Calculations with PBEsol, performed in GPAW, yield the defect formation energy, maximum shift of a host atom and density of states near the Fermi level of the 11 point defects in crystals that contain germanium listed below.

| crystal | crystal structure | defect | defect formation energy (eV) | max. shift of a host atom (Å) | DOS within 0.4 eV of the Fermi level (states/eV per atom) |
|---|---|---|---|---|---|
| ZrGeSb | P4/nmm | Ge vacancy, cell of 23 atoms | 2.189 | 0.0 | 0.408 |
| HfAgGe | I4/mmm | Hf interstitial, cell of 31 atoms | 3.658 | 3.4 | 0.360 |
| WGe2 | I4/mmm | B interstitial, cell of 28 atoms | 3.496 | 0.3 | 0.274 |
| GeSn | P3m1 | Sn vacancy (next to 4 Sn), cell of 31 atoms | 0.993 | 0.6 | 0.272 |
| Si7Ge | R3 | Ge vacancy, cell of 31 atoms | 2.665 | 1.2 | 0.191 |
| Si7Ge3Sn2 | P3m1 | Ge vacancy (site 1 of 3), cell of 35 atoms | 2.837 | 0.7 | 0.180 |
| Si3Ge2C | P3m1 | Si-on-C antisite, cell of 24 atoms | -1.960 | 0.3 | 0.128 |
| Ge3Sn | P6_3mc | Sn-on-Ge antisite (next to 1 Ge and 3 Sn), cell of 32 atoms | 0.185 | 0.1 | 0.115 |
| Li2Ga2SiGe | P-4m2 | Ga-on-Si antisite, cell of 24 atoms | -0.263 | 0.0 | 0.107 |
| Si3Ge2Sn | P3m1 | Si-on-Sn antisite, cell of 24 atoms | -0.355 | 0.2 | 0.085 |
| Ge2Sn | P-3m1 | Sn-on-Ge antisite (next to 4 Ge), cell of 24 atoms | -0.172 | 0.1 | 0.076 |

The defect formation energy and the density of states near the Fermi level tend to rise together across the table. A counterexample is provided by the Sn-on-Ge antisite in Ge2Sn and the Si-on-C antisite in Si3Ge2C. The defect formation energy is -0.172 eV for the Sn-on-Ge antisite in Ge2Sn and -1.960 eV for the Si-on-C antisite in Si3Ge2C, so that of the Sn-on-Ge antisite in Ge2Sn is higher. The density of states near the Fermi level is 0.076 states/eV per atom for the Sn-on-Ge antisite in Ge2Sn and 0.128 states/eV per atom for the Si-on-C antisite in Si3Ge2C, so that of the Sn-on-Ge antisite in Ge2Sn is lower. The 5 crystals that contain silicon have a mean density of states near the Fermi level of 0.138 states/eV per atom. For the remaining crystals the mean is 0.251 states/eV per atom. Each defect is neutral, and its energy is computed for atoms exchanged with the pure elements.